For 10 crystals with the wurtzite structure, PET-OMat-S calculations in UPET yield the bulk modulus and c-axis lattice thermal conductivity at 300 K shown in the table.

```
crystal	bulk modulus (GPa)	c-axis lattice thermal conductivity at 300 K (W/(m K))
MgTe	33	13
GaSb	44	18
InAs	47	21
MgS	55	35
ZnSe	56	14
GaAs	58	28
AlP	83	76
InN	119	118
BP	157	318
AlN	189	253
```

In general, where the bulk modulus is higher, the c-axis lattice thermal conductivity at 300 K is higher too. One exception is ZnSe compared with InAs. Its bulk modulus is higher (56 GPa against 47 GPa), while its c-axis lattice thermal conductivity at 300 K is lower (14 W/(m K) against 21 W/(m K)). AlN tops the table in bulk modulus with 189 GPa. MgTe sits at the bottom with 33 GPa.